For 10 films that contain platinum, the density of states near the Fermi level and mean nearest-neighbour distance given here come from PBEsol calculations run in the unnamed code.

```
crystal           crystal structure                     film  DOS within 0.2 eV of the Fermi level (states/eV per atom)  mean nearest-neighbour distance (Å)
Ni2PtIrSi4(010)                   –  12 Å, Ir at the surface                                                       0.36                               2.2970
Pt2SiGe(010)                 Pmc2_1                   12.0 Å                                                       0.43                               2.4053
Al2NiPt(100)                   P2_1                   14.2 Å                                                       0.27                               2.4554
MgGa5Pt6(110)                     –  10 Å, Mg at the surface                                                       0.37                               2.5191
Y2Sc4Pt9Si6(010)                  –   13 Å, Y at the surface                                                       0.41                               2.5242
CoPt3(111)               Cu3Au type                    4.4 Å                                                       1.43                               2.6048
AgAu2Pt3(010)                  Amm2                    4.2 Å                                                       1.22                               2.6479
MgNbPt2(110)                 P4/mmm                    4.0 Å                                                       0.79                               2.6913
PdPt2(110)                   I4/mmm                    7.8 Å                                                       1.80                               2.7102
PtBi2(001)                     Pa-3                   10.1 Å                                                       0.44                               2.7229
```

The densities of states near the Fermi level span 0.27 states/eV per atom (Al2NiPt(100)) to 1.80 states/eV per atom (PdPt2(110)). The density of states near the Fermi level tends to follow the mean nearest-neighbour distance: a larger mean nearest-neighbour distance usually comes with a higher density of states near the Fermi level. The tendency does not hold for PtBi2(001) and CoPt3(111). With a larger mean nearest-neighbour distance (2.7229 Å against 2.6048 Å), PtBi2(001) still has a lower density of states near the Fermi level (0.44 states/eV per atom against 1.43 states/eV per atom). The mean nearest-neighbour distance barely separates PdPt2(110) (2.7102 Å) from PtBi2(001) (2.7229 Å). The density of states near the Fermi level does: 1.80 states/eV per atom against 0.44 states/eV per atom.